Volume per atom, band gap and density of states near the Fermi level of crystals that contain tin from calculation

The table below collects the calculated volume per atom, band gap and density of states near the Fermi level of 8 crystals that contain tin, obtained with LAK in VASP.

| crystal | structure | volume per atom (Å³) | band gap (eV) | DOS within 0.2 eV of the Fermi level (states/eV per atom) |
|---|---|---|---|---|
| HfSnSe4 | Cmmm | 27.579 | 0.00 | 0.104 |
| SnSb | P4/mmm | 31.249 | 0.00 | 0.570 |
| GeSnSe4 | Cmmm | 27.096 | 0.00 | 0.200 |
| GeSnS4 | Cmmm | 22.355 | 0.00 | 0.059 |
| Sr2FeSnO6 | Fm-3m | 12.649 | 0.00 | 0.145 |
| SiGeSn2 | R3m | 29.739 | 0.00 | 0.134 |
| Ni2CuSn | Heusler | 13.686 | 0.00 | 0.557 |
| Ge3Sn | Fm-3m | 21.856 | 0.00 | 0.586 |

Here the volume per atom and the density of states near the Fermi level appear to vary independently of each other. Of the crystals listed, SnSb has the largest volume per atom, 31.249 Å³, and Sr2FeSnO6 the smallest, 12.649 Å³.